Sheets that contain selenium: ionisation energy and band gap

This section collects ionisation energy and band gap for 15 sheets that contain selenium. All values are my own r2SCAN+D3(BJ) results from the unnamed code.

| crystal | form | ionisation energy (eV) | band gap (eV) |
|---|---|---|---|
| HfSnSeS3 | single layer | 6.5 | 0.36 |
| AgBiP2Se6 | 2 layers | 5.7 | 1.80 |
| As2Se3 | 3 layers | 5.6 | 1.76 |
| Zr2HfSe6 | 3 layers | 5.9 | 0.77 |
| Hf2SeS3 | 3 layers | 6.3 | 1.21 |
| MoSeS | single layer | 5.8 | 1.68 |
| Bi2TeSe2 | 2 layers | 5.8 | 1.10 |
| ScSiSe3 | single layer | 6.5 | 1.63 |
| Ga4SeS5 | single layer | 6.1 | 2.47 |
| Mo5Te2Se8 | single layer | 5.4 | 1.47 |
| HfTiSe2S2 | 3 layers | 5.9 | 0.31 |
| Zr2Hf3SeS9 | single layer | 6.5 | 1.37 |
| BiSbTeSe2 | parallel, Se over Te | 5.6 | 0.93 |
| Nb3ReSe8 | single layer | 5.5 | 0.21 |
| Bi2Se3 | single layer | 5.8 | 1.50 |

I find a mean ionisation energy of 6.2 eV for the 5 crystals that contain hafnium and of 5.8 eV for the remainder. In this set, knowing the ionisation energy of a crystal tells little about its band gap.